Calculated density of states near the Fermi level, distance to the site's neighbours, substitution energy and change in volume per atom of point defects in crystals that contain titanium

Calculations with PBEsol, carried out in Quantum ESPRESSO, provide the density of states near the Fermi level, distance to the site's neighbours, substitution energy and change in volume per atom of the 16 point defects in crystals that contain titanium listed below.

```
crystal    crystal structure                                                                defect  DOS within 0.4 eV of the Fermi level (states/eV per atom)  mean distance to neighbours (Å)  substitution energy (eV)  change in volume (%)
Ti3Pd5                P4/mmm                                            Mg-doped, cell of 32 atoms                                                      0.783                            2.920                       0.8                   0.4
TiTaSi2                 Immm                                            Zr-doped, cell of 32 atoms                                                      0.498                            2.856                       0.2                   1.4
TiWSi4                  F222                                            Ta-doped, cell of 36 atoms                                                      0.354                            2.817                       0.7                   0.4
TiAu2                 I4/mmm                                             V-doped, cell of 27 atoms                                                      0.710                            2.799                       1.4                  -0.3
Ti2SiGe                 Pmmm                                            Ga-doped, cell of 32 atoms                                                      0.627                            2.754                       0.1                  -0.4
ZrTiSeC                  R3m                                             P-doped, cell of 28 atoms                                                      0.363                            2.635                       0.4                  -0.9
Ti3IrSi4                  Pm                                            Zn-doped, cell of 32 atoms                                                      0.543                            2.574                       0.8                   0.3
TiMoC2                  R-3m                                            Cl-doped, cell of 28 atoms                                                      0.400                            2.432                       1.2                   4.1
Zr2Ti2CN3               R-3m                                             F-doped, cell of 32 atoms                                                      0.333                            2.354                      -0.2                   1.0
Ti3NbC4                 Pmmm                                            Si-doped, cell of 32 atoms                                                      0.280                            2.343                       3.2                   3.3
TiN                   I4/mmm  Se-doped, −0.75% biaxial strain in the (001) plane, cell of 32 atoms                                                      0.396                            2.325                       6.0                   2.4
Ba2TiTaO6             P4/mmm                                             F-doped, cell of 30 atoms                                                      0.250                            2.198                       0.0                   0.7
Ti2Nb2CN3               Pmmm                                            Sn-doped, cell of 32 atoms                                                      0.381                            2.195                       6.0                   2.4
Hf2TiN3                 Immm                                             C-doped, cell of 30 atoms                                                      0.362                            2.184                       1.7                   0.5
HfTi3C3N                 R3m                                             W-doped, cell of 32 atoms                                                      0.242                            2.165                       1.3                  -0.1
TiC                rock salt                                            Mo-doped, cell of 32 atoms                                                      0.226                            2.144                       1.1                  -0.1
```

As a rule, though not without exceptions, the crystals with the larger distance to the site's neighbours are also those with the higher density of states near the Fermi level. One exception is Ta-doped TiWSi4, compared with Cl-doped TiMoC2. Although the distance to the site's neighbours of Ta-doped TiWSi4 is larger (2.817 Å against 2.432 Å), its density of states near the Fermi level (0.354 states/eV per atom) is lower than that of Cl-doped TiMoC2 (0.400 states/eV per atom). The results for F-doped Zr2Ti2CN3 and Sn-doped Ti2Nb2CN3 do not follow the tendency either. F-doped Zr2Ti2CN3 shows the larger distance to the site's neighbours of the two (2.354 Å compared with 2.195 Å), whereas its density of states near the Fermi level, at 0.333 states/eV per atom, is lower than the value of 0.381 states/eV per atom obtained for Sn-doped Ti2Nb2CN3. A mean distance to the site's neighbours of 2.750 Å is obtained for the 4 crystals that contain silicon, against 2.391 Å for all others. Ta-doped TiWSi4 and V-doped TiAu2 have almost equal distances to the site's neighbours, 2.817 Å and 2.799 Å. Their densities of states near the Fermi level, however, are clearly different: 0.354 states/eV per atom and 0.710 states/eV per atom.

Only neutral defects are considered here. Atoms added or removed are exchanged with the pure elements.